Volume per atom, density and band gap of crystals of three elements

The table lists the volume per atom, density and band gap of 15 crystals of three elements, calculated with PBE+D3(BJ) in CP2K 2026.2.

```
crystal	volume per atom (Å³)	density (g/cm³)	band gap (eV)
Ba3BiN (Pm-3m)	34.594	6.096	0.00
SrAgAs (P6_3/mmc)	24.435	6.125	0.00
AgAuTe (Fddd)	26.206	9.134	0.00
Ga2SbAs (R3m)	26.088	5.349	0.00
AgAu2Sb (P-6m2)	21.686	11.937	0.00
La2CuO4 (I4/mmm)	14.484	6.639	0.00
Hg2AsI (P3m1)	29.787	8.404	0.00
Ba2AgSb (Heusler)	34.936	5.992	0.18
GaInS3 (R-3)	20.241	4.606	0.38
Zn2TeSe (P3m1)	25.685	5.452	0.49
ZnSnO2 (I4mm)	16.615	5.399	1.12
CdPbS2 (R3m)	30.416	5.237	1.21
LiMgN (Pnma)	10.286	2.435	2.32
Mg2As2O7 (C2/m)	12.212	3.838	2.91
LiBO2 (P3m1)	7.430	2.780	4.00
```

As a rule, where the density is higher, the band gap is smaller. Exceptions exist. For Ba2AgSb, the density is 5.992 g/cm³ and the band gap 0.18 eV, for Ga2SbAs they are 5.349 g/cm³ and 0.00 eV, so the density of Ba2AgSb is higher while its band gap is larger. The 4 crystals that contain oxygen have a mean band gap of 2.01 eV, the others one of 0.42 eV.